Band gap, mean nearest-neighbour distance, maximum zone-centre phonon frequency without LO shift and density, crystals that contain phosphorus

The table lists band gap, mean nearest-neighbour distance, maximum zone-centre phonon frequency without LO shift and density for 10 crystals that contain phosphorus. All values are calculated with revPBE in GPAW 26.7.0.

| crystal | structure | band gap (eV) | mean nearest-neighbour distance (Å) | max. phonon at Γ, no LO shift (cm⁻¹) | density (g/cm³) |
|---|---|---|---|---|---|
| NbP | I4_1md | 0.0 | 2.55 | 378.0 | 6.378 |
| In2AsP | P-4m2 | 0.0 | 2.63 | 275.5 | 4.900 |
| InBAsP | R3m | 0.0 | 2.17 | 690.5 | 4.742 |
| CaGa2P2 | P6_3/mmc | 0.2 | 2.57 | 315.8 | 3.616 |
| GaBP2 | P3m1 | 0.4 | 2.11 | 688.7 | 3.572 |
| MgBe2P2 | P-3m1 | 0.8 | 2.32 | 511.4 | 2.365 |
| Al2AsP | P-4m2 | 1.4 | 2.43 | 398.3 | 2.943 |
| GaP | zinc blende | 1.4 | 2.41 | 346.6 | 3.856 |
| GaAlP2 | P3m1 | 1.5 | 2.40 | 418.2 | 3.070 |
| Al3As2P | Imm2 | 1.6 | 2.43 | 403.2 | 3.149 |

Crystals with a larger band gap mostly have a lower density. Against the trend, Al3As2P has a larger band gap than MgBe2P2, 1.6 eV against 0.8 eV, while its density of 3.149 g/cm³ is higher than the 2.365 g/cm³ of MgBe2P2. Densities here are likely slightly too low, since revPBE usually overestimates volumes slightly.